For 15 films that contain arsenic, the ionisation energy, band gap and surface energy were calculated with PBE using Quantum ESPRESSO 7.5, and the results are given in the following table.

```
crystal              crystal structure    film  ionisation energy (eV)  band gap (eV)  surface energy (J/m²)
Al2AsP(11-20)                      R3m   4.0 Å                    5.83           2.10                  0.619
Al5As3P2(11-20)                    R3m   4.0 Å                    5.78           2.07                  0.604
AlBAs2(11-20)                      R3m   3.7 Å                    5.49           1.48                  0.408
GaInAsP(11-20)                    P3m1   6.2 Å                    5.38           1.08                  0.521
Al3GaAs3P(010)                      Cm   6.0 Å                    5.35           0.38                  0.754
Ga2AsP(11-20)                     P3m1   7.9 Å                    5.35           1.56                  0.530
Al3In2As3P2(11-20)                 R3m   8.2 Å                    5.30           1.29                  0.588
Ga3AsPN(11-20)                    P3m1   5.6 Å                    5.19           0.82                  0.470
InAs(10-10)                   wurtzite   3.8 Å                    5.05           1.31                  0.329
Al3Sb2As(11-20)                   P3m1   6.4 Å                    5.04           0.16                  0.576
Ga2In3As4P(11-20)                  R3m   8.4 Å                    4.99           0.97                  0.458
In2SbAs(11-20)                    P3m1   9.0 Å                    4.90           0.87                  0.300
GaIn5As6(010)                       Cm  13.0 Å                    4.82           0.48                  0.460
Al3Ga3Bi2SbAs3(010)                 Cm   6.4 Å                    4.76           0.17                  0.446
Al5As2N3(100)                    I-4m2   3.5 Å                    3.72           0.22                  0.618
```

On the whole, where the band gap was larger, the ionisation energy was higher too. This tendency did not hold for Ga2In3As4P(11-20) and Al3GaAs3P(010). Although Ga2In3As4P(11-20) had the larger band gap (0.97 eV against 0.38 eV), its ionisation energy of 4.99 eV was lower than the 5.35 eV of Al3GaAs3P(010).

GaIn5As6(010) and Al3Sb2As(11-20) formed another exception. Even though GaIn5As6(010) showed a larger band gap than Al3Sb2As(11-20) (0.48 eV and 0.16 eV), the ionisation energy calculated for GaIn5As6(010), 4.82 eV, was lower than the 5.04 eV calculated for Al3Sb2As(11-20). Splitting the table gave a mean band gap of 0.40 eV for the 3 crystals that contain antimony and of 1.15 eV for the others.